## Aluminium-doped crystals that contain oxygen: distance to the site's neighbours, change in volume per atom and substitution energy

Below are the distance to the site's neighbours, change in volume per atom and substitution energy for 17 aluminium-doped crystals that contain oxygen. All values were calculated with PBE using the unnamed plane-wave code.

| crystal | crystal structure | defect | mean distance to neighbours (Å) | change in volume (%) | substitution energy (eV) |
|---|---|---|---|---|---|
| WSiO4 | I-4m2 | Al-doped, cell of 24 atoms | 1.76 | 6.4 | -4.9 |
| CoPdO2 | R-3m | Al-doped, cell of 28 atoms | 1.90 | 0.1 | -4.6 |
| ZnCuO2 | P-4m2 | Al-doped, cell of 32 atoms | 1.79 | -0.7 | -4.3 |
| Na2CoSnO4 | C2/m | Al-doped, cell of 32 atoms | 2.00 | -0.8 | -4.3 |
| InGaZnO4 | R3m | Al-doped, cell of 49 atoms | 1.83 | 0.0 | -3.2 |
| Si3GeO8 | Cmmm | Al-doped, cell of 48 atoms | 1.89 | -0.4 | -2.5 |
| ZrHfGe2O8 | I-4 | Al-doped, cell of 24 atoms | 1.81 | -0.2 | -1.3 |
| Mg3ZnO4 | P2/m | Al-doped, cell of 32 atoms | 1.98 | 0.9 | -1.2 |
| HfTiPb2O6 | P4mm | Al-doped, cell of 40 atoms | 1.83 | 0.2 | -0.8 |
| Si3SnO8 | Immm | Al-doped, cell of 48 atoms | 1.92 | 1.2 | 0.4 |
| SiGe3O8 | P2/m | Al-doped, cell of 48 atoms | 1.91 | 0.9 | 0.5 |
| Na2CO3 | C2/m | Al-doped, cell of 48 atoms | 1.69 | 5.6 | 1.0 |
| Mg2SiSnO6 | R3 | Al-doped, cell of 40 atoms | 1.95 | 1.3 | 1.5 |
| Y2O3 | P-3m1 | Al-doped, cell of 45 atoms | 2.39 | -0.3 | 1.8 |
| MgHfSi2O7 | C2 | Al-doped, cell of 33 atoms | 1.79 | 1.3 | 2.2 |
| ZrTi2Pb3O9 | Cmm2 | Al-doped, cell of 30 atoms | 1.80 | -1.1 | 2.9 |
| TiSiO4 | P2 | Al-doped, cell of 36 atoms | 1.76 | 0.2 | 3.0 |

Comparing the distance to the site's neighbours with the change in volume per atom does not reveal any clear pattern here. For the distance to the site's neighbours, the extremes are Al-doped Y2O3 at 2.39 Å and Al-doped Na2CO3 at 1.69 Å. For the defect energies, atoms are taken from or given to the pure elements, and the defects carry no charge.